Calculations with LAK in VASP gave the mean nearest-neighbour distance and density of states near the Fermi level of 10 crystals that contain niobium, which are collected in this table. The column of mean atomic mass was derived from the formulas alone.

```
crystal,structure,mean atomic mass (u),mean nearest-neighbour distance (Å),DOS within 0.2 eV of the Fermi level (states/eV per atom)
NbCo2Ag,Heusler,80,2.643,0.43
NbGe,P2_13,83,2.621,0.36
NbVN2,Pmm2,43,2.156,0.09
Nb2SiC,R-3m,56,2.357,0.56
Ti2NbNi2Si3,Pm,49,2.411,0.78
Nb2CN,P4/mmm,53,2.240,0.44
Zr3NbSi2Ge2,Pm,71,2.642,0.41
NbIr6W,P-6m2,179,2.740,0.43
TaNbRu2,P4/mmm,119,2.747,0.81
NbCo2Pt,Heusler,101,2.667,0.68
```

The mean atomic mass tended to follow the mean nearest-neighbour distance. Crystals whose mean nearest-neighbour distance was larger generally showed a higher mean atomic mass. NbCo2Ag and NbGe went against this. With a mean nearest-neighbour distance of 2.643 Å, NbCo2Ag exceeded NbGe, at 2.621 Å, yet the mean atomic mass of NbCo2Ag was 80 u and thus lower than the 83 u of NbGe. A pair with nearly equal mean nearest-neighbour distance was NbIr6W, at 2.740 Å, and TaNbRu2, at 2.747 Å. The mean atomic mass was 179 u for the first and 119 u for the second.